Degree of spin polarisation near the Fermi level, density of states near the Fermi level and maximum atomic spin moment of crystals of space group P4mm

The table holds calculated degree of spin polarisation near the Fermi level, density of states near the Fermi level and maximum atomic spin moment. It covers 18 crystals of space group P4mm. The calculations used r2SCAN in VASP. The atomic positions and cells were relaxed with PBE before this step.

| crystal | degree of spin polarisation (%) | DOS within 0.2 eV of the Fermi level (states/eV per atom) | max. spin moment of an atom (μB) |
|---|---|---|---|
| MnCu3Sb2 | 0 | 0.30 | 4.029 |
| Mn2Fe3Ni4Pt | 56 | 0.66 | 3.784 |
| MnFe4Ni3Pt2 | 57 | 0.69 | 3.772 |
| Mn2FeNi4Pt | 43 | 0.57 | 3.744 |
| MnCo2Pd | 53 | 0.79 | 3.688 |
| MnFe4Co2Ni3 | 55 | 0.68 | 3.326 |
| FeNi4Pd2Pt | 68 | 0.98 | 3.278 |
| Fe2PdPt | 43 | 0.54 | 3.154 |
| FeCo2Ni4Pt | 60 | 0.81 | 3.051 |
| CoIrBi2O6 | 85 | 0.54 | 2.674 |
| Co3Au5 | 45 | 0.53 | 2.143 |
| Cd3CoCu3Ag | 8 | 0.30 | 1.909 |
| Al2CoPtRu2 | 16 | 0.52 | 1.807 |
| TiCoCuRu | 60 | 0.89 | 1.541 |
| Ti4CoNiCu2 | 13 | 0.73 | 1.514 |
| TiCoCuPt | 4 | 0.33 | 1.346 |
| Ti3CoRuMo | 5 | 0.66 | 1.229 |
| Sc2V2SiGe | 28 | 0.56 | 0.255 |

There is a positive tendency. Where the degree of spin polarisation near the Fermi level is higher, the density of states near the Fermi level is mostly higher too. An exception: CoIrBi2O6 has a higher degree of spin polarisation near the Fermi level than Ti4CoNiCu2 (85 % against 13 %). Its density of states near the Fermi level is lower all the same (0.54 states/eV per atom against 0.73 states/eV per atom). The mean density of states near the Fermi level is 0.73 states/eV per atom for the 7 crystals that contain nickel, and 0.54 states/eV per atom for the rest.